# Calculated values of maximum shift of a host atom and defect formation energy for point defects in crystals that contain cobalt

Listed below are the maximum shift of a host atom and defect formation energy of 12 point defects in crystals that contain cobalt, as calculated with MACE-MPA-0 in MACE 0.3.16.

| crystal | crystal structure | defect | max. shift of a host atom (Å) | defect formation energy (eV) |
|---|---|---|---|---|
| Al4CoRu | R-3m | Al vacancy (10-fold site), cell of 23 atoms | 1.139 | 2.09 |
| Cs2CoNiCl6 | P-3m1 | Cs interstitial, cell of 31 atoms | 1.067 | -0.21 |
| Co4SiGe | Pmc2_1 | Ge-on-Co antisite (next to 8 Co, 2 Ge and 3 Si), cell of 24 atoms | 0.315 | 1.41 |
| Co2NiS4 | spinel | S-on-Ni antisite, cell of 28 atoms | 0.242 | 2.46 |
| Mn2Co21B6 | Fm-3m | Mn interstitial, cell of 30 atoms | 0.120 | 0.74 |
| Co3NiSi8 | Cmmm | Si-on-Co antisite (site 2 of 2), cell of 24 atoms | 0.118 | 3.14 |
| CoNiSi4 | Pmmn | Si-on-Co antisite, cell of 24 atoms | 0.107 | 3.39 |
| Co2NiSi6 | I4/mmm | Ni vacancy, cell of 35 atoms | 0.099 | 2.43 |
| CoNi2Si6 | P-3m1 | Si-on-Ni antisite, cell of 36 atoms | 0.089 | 2.91 |
| Co4NiSi10 | C2/m | Si vacancy (site 3 of 5), cell of 44 atoms | 0.064 | 1.77 |
| Al2CoNi | P4/mmm | Al vacancy, cell of 31 atoms | 0.060 | 2.75 |
| FeCo2Si | Heusler | Fe-on-Co antisite, cell of 32 atoms | 0.014 | -0.04 |

The largest maximum shift of a host atom in the table is found for the Al vacancy in Al4CoRu (1.139 Å), and the smallest maximum shift of a host atom for the Fe-on-Co antisite in FeCo2Si (0.014 Å). When the crystals are compared by defect formation energy, no consistent pattern in the maximum shift of a host atom emerges. The 7 crystals that contain silicon have a mean maximum shift of a host atom of 0.115 Å, compared with 0.526 Å for the remaining crystals. Only neutral defects are considered, with energies referred to the pure elements as the source and sink of atoms.